Table of surface energy and mean nearest-neighbour distance for films with (111) faces

The table lists 11 films with (111) faces with their surface energy and mean nearest-neighbour distance. All values were calculated with PET-OMAD-S in UPET.

\begin{tabular}{lrrrr}
\hline
crystal & crystal structure & film & surface energy (J/m²) & mean nearest-neighbour distance (Å) \\
\hline
Ta(111) & bcc & 10.4 Å & 2.9 & 2.7264 \\
Ta3Cu(111) & Cu3Au type & 9.3 Å & 2.4 & 2.7728 \\
PtRu3(111) & Cu3Au type & 8.8 Å & 2.3 & 2.5792 \\
Ti3Au(111) & Cu3Au type & 9.3 Å & 1.9 & 2.8098 \\
Al2Au(111) & antifluorite & 6.9 Å & 1.1 & 2.5602 \\
Al(111) & fcc & 6.9 Å & 0.9 & 2.8309 \\
YIn3(111) & Cu3Au type & 5.4 Å & 0.8 & 3.0891 \\
PtSn2(111) & fluorite & 15.1 Å & 0.6 & 2.7579 \\
Mg3Sn(111) & Cu3Au type & 12.8 Å & 0.6 & 3.1165 \\
NaPb3(111) & Cu3Au type & 16.8 Å & 0.3 & 3.3208 \\
CaCl2(111) & fluorite & 15.3 Å & 0.2 & 2.8598 \\
\hline
\end{tabular}

As a rule, the mean nearest-neighbour distance is smaller where the surface energy is higher. The rule does not always hold. Among the departures from this tendency is Ta3Cu(111). Its surface energy of 2.4 J/m² exceeds the 1.1 J/m² of Al2Au(111), whereas its mean nearest-neighbour distance (2.7728 Å) is larger than the 2.5602 Å found for Al2Au(111). Of all crystals here, Ta(111) has the highest surface energy. Its value is 2.9 J/m². The lowest surface energy belongs to CaCl2(111), with 0.2 J/m².